### Point defects in crystals that contain selenium: outward shift of the neighbours, maximum shift of a host atom and defect formation energy

Below are SevenNet-0 results for 18 point defects in crystals that contain selenium. The calculations were run in SevenNet 0.13.0 and give the outward shift of the neighbours, maximum shift of a host atom and defect formation energy of each crystal.

| crystal | crystal structure | defect | mean outward shift of neighbours (Å) | max. shift of a host atom (Å) | defect formation energy (eV) |
|---|---|---|---|---|---|
| Pb3SeS2 | I4/mmm | S vacancy, cell of 29 atoms | 0.129 | 0.182 | 1.359 |
| Zn6Cd2SeS7 | P3m1 | Cd vacancy (next to 3 S and 1 Se), cell of 47 atoms | −0.269 | 0.308 | 2.600 |
| Cd3Hg3Te4Se2 | P3m1 | Hg vacancy (site 3 of 3), cell of 35 atoms | −0.321 | 0.341 | 0.982 |
| MgHgTeSe | P3m1 | Se-on-Te antisite, cell of 36 atoms | −0.151 | 0.172 | −0.450 |
| Cd3TeSeS | P3m1 | Cd vacancy (next to 3 Se and 1 Te), cell of 23 atoms | −0.200 | 0.214 | 2.178 |
| Bi2Sb2Te2SeS3 | – | S vacancy (site 1 of 3), sheet, cell of 19 atoms | 0.044 | 0.209 | 0.977 |
| ZnCdSeS | P3m1 | Se vacancy (next to 4 Zn), cell of 35 atoms | −0.004 | 0.862 | 3.385 |
| PdTeSe | P3m1 | Pd vacancy, cell of 26 atoms | 0.322 | 0.329 | 1.114 |
| AlTlSeS | R3m | Se-on-S antisite, cell of 28 atoms | 0.076 | 0.084 | 0.232 |
| ZnSe | I-4m2 | Se vacancy, −1% biaxial strain in the (001) plane, cell of 31 atoms | −0.049 | 0.654 | 3.556 |
| ZnHgSeS | R3m | Se-on-S antisite, cell of 28 atoms | 0.080 | 0.114 | 0.013 |
| Cd2HgSeS2 | P3m1 | Cd-on-Hg antisite, cell of 24 atoms | −0.015 | 0.021 | −1.008 |
| LiBiSe2 | R-3m | Se-on-Bi antisite, cell of 28 atoms | −0.173 | 0.175 | 1.785 |
| LiPSe2 | Cc | P vacancy, +2.4% biaxial strain in the (100) plane, cell of 31 atoms | −0.274 | 1.317 | 0.527 |
| Y2SeO2 | P-3m1 | Y vacancy, cell of 29 atoms | 0.322 | 0.343 | 9.328 |
| BaAl2Se2S2 | Cccm | Se vacancy, cell of 41 atoms | 0.273 | 0.274 | 2.926 |
| InSbSe3 | – | Se vacancy (next to 3 Sb), sheet, cell of 34 atoms | 0.041 | 0.310 | 0.401 |
| Sc3BiTe3Se2S | – | Se vacancy (next to 2 Bi and 4 Sc), sheet, cell of 19 atoms | 0.026 | 0.426 | 2.096 |

Within this set, the maximum shift of a host atom does not follow the outward shift of the neighbours in any evident way. The mean outward shift of the neighbours is −0.162 Å for the 5 crystals that contain cadmium. It is 0.051 Å for all other crystals listed. Compare the Cd vacancy in Zn6Cd2SeS7 and the P vacancy in LiPSe2. Their outward shifts of the neighbours are −0.269 Å and −0.274 Å, nearly equal. Their maximum shifts of a host atom are 0.308 Å and 1.317 Å, clearly different. All defects are neutral. Their energies refer to atoms exchanged with the pure elements.